## Films with (110) faces, mean nearest-neighbour distance and surface energy

Below are mean nearest-neighbour distance and surface energy for 9 films with (110) faces. The values were computed with PET-MAD-S 1.6, using UPET.

```
crystal       crystal structure    film  mean nearest-neighbour distance (Å)  surface energy (J/m²)
Rb2BrCl(110)             P4/mmm   5.8 Å                               3.3592                  0.205
NaCl(110)             rock salt   4.0 Å                               2.6356                  0.350
CdS(110)            zinc blende  14.4 Å                               2.5046                  0.459
ThGe2(110)             I4_1/amd   7.1 Å                               2.7325                  0.821
ZrTaCN(110)              P4/mmm   6.7 Å                               2.1988                  1.461
TaNbWC3(110)               I4mm   4.4 Å                               2.1706                  1.469
Al2Ru(110)               I4/mmm  17.7 Å                               2.5430                  1.857
BP(110)             zinc blende  12.8 Å                               1.9387                  2.135
HfC(110)              rock salt   9.7 Å                               2.2224                  3.745
```

The surface energy of HfC(110), 3.745 J/m², is the highest in the table. That of Rb2BrCl(110), 0.205 J/m², is the lowest. As a tendency, surface energy is lower in crystals whose mean nearest-neighbour distance is larger.

The tendency does not hold for Al2Ru(110) and ZrTaCN(110). Although the mean nearest-neighbour distance of Al2Ru(110) (2.5430 Å) is larger than that of ZrTaCN(110) (2.1988 Å), its surface energy (1.857 J/m²) is higher than that of ZrTaCN(110) (1.461 J/m²). The 3 crystals that contain carbon have a mean surface energy of 2.225 J/m², the others one of 0.971 J/m².